## Maximum shift of a host atom, outward shift of the neighbours and defect formation energy computed for aluminium vacancies in crystals that contain phosphorus

We collect here the maximum shift of a host atom, outward shift of the neighbours and defect formation energy of 9 aluminium vacancies in crystals that contain phosphorus. Each value was computed with MACE-MPA-0 using MACE.

| crystal | crystal structure | defect | max. shift of a host atom (Å) | mean outward shift of neighbours (Å) | defect formation energy (eV) |
|---|---|---|---|---|---|
| GaAlP2 | P-4m2 | Al vacancy, cell of 31 atoms | 0.136 | -0.1 | 3.204 |
| Al5InP6 | P3m1 | Al vacancy (site 1 of 5), cell of 47 atoms | 0.221 | -0.2 | 3.742 |
| Al2In3P5 | Imm2 | Al vacancy, cell of 29 atoms | 0.230 | -0.1 | 3.786 |
| Al8As5P3 | Cm | Al vacancy (site 5 of 8), cell of 31 atoms | 0.384 | -0.2 | 3.818 |
| Al2AsP | P-4m2 | Al vacancy, cell of 31 atoms | 0.498 | -0.2 | 3.548 |
| Al6Sb3As2P | Pm | Al vacancy (site 5 of 6), cell of 47 atoms | 0.544 | -0.3 | 1.580 |
| AlGaPN | Pmm2 | Al vacancy, cell of 31 atoms | 0.561 | 0.4 | 3.194 |
| Al3GaSbAs2P | Pm | Al vacancy (next to 3 As and 1 Sb), cell of 31 atoms | 0.868 | -0.3 | 2.227 |
| Al2In4Sb5P | P3m1 | Al vacancy (next to 3 P and 1 Sb), cell of 35 atoms | 2.277 | -0.4 | 1.466 |

The data show a tendency for the defect formation energy and the maximum shift of a host atom to move in opposite directions. A crystal with a higher defect formation energy mostly has a smaller maximum shift of a host atom. A counterexample is found in the Al vacancy in Al8As5P3 and the Al vacancy in GaAlP2. With 3.818 eV against 3.204 eV, the Al vacancy in Al8As5P3 has the higher defect formation energy. With 0.384 Å against 0.136 Å, its maximum shift of a host atom is still larger than that of the Al vacancy in GaAlP2. Of the crystals listed, the Al vacancy in Al8As5P3 has the highest defect formation energy, at 3.818 eV. The lowest defect formation energy belongs to the Al vacancy in Al2In4Sb5P, at 1.466 eV.

All defects considered here carry no charge. Atoms are exchanged with the pure elements in computing their energies.